### Crystals that contain caesium compared by volume per atom, bulk modulus and transverse speed of sound

The table below lists the volume per atom, bulk modulus and transverse speed of sound of 8 crystals that contain caesium, calculated with rev-vdW-DF2 in CP2K 2026.2.

\begin{tabular}{lrrr}
\hline
crystal & volume per atom (Å³) & bulk modulus (GPa) & transverse speed of sound (km/s) \\
\hline
CsSr4 (R-3m) & 60.22 & 9 & 1.371 \\
CsRbPdIBr5 (Imm2) & 33.98 & 15 & 1.246 \\
CsSrBrCl2 (P4mm) & 38.53 & 20 & 1.704 \\
CsSrBr2Cl (Pm) & 40.25 & 20 & 1.641 \\
CsF (rock salt) & 27.63 & 25 & 1.610 \\
CsRbCd2Br6 (Fm-3m) & 34.02 & 28 & 1.738 \\
CsCdBr3 (cubic perovskite) & 34.34 & 28 & 1.738 \\
CsRbNaScF6 (P4/nmm) & 16.90 & 40 & 2.543 \\
\hline
\end{tabular}

As a rule, the bulk modulus and the transverse speed of sound go up together here, though not in every case. It does not hold for CsF and CsSrBrCl2. Here the crystal with the higher bulk modulus, CsF (25 GPa against 20 GPa), is also the one whose transverse speed of sound is lower (1.610 km/s against 1.704 km/s). On average, the bulk modulus comes to 16 GPa for the 3 crystals that contain strontium and to 27 GPa for the remaining ones.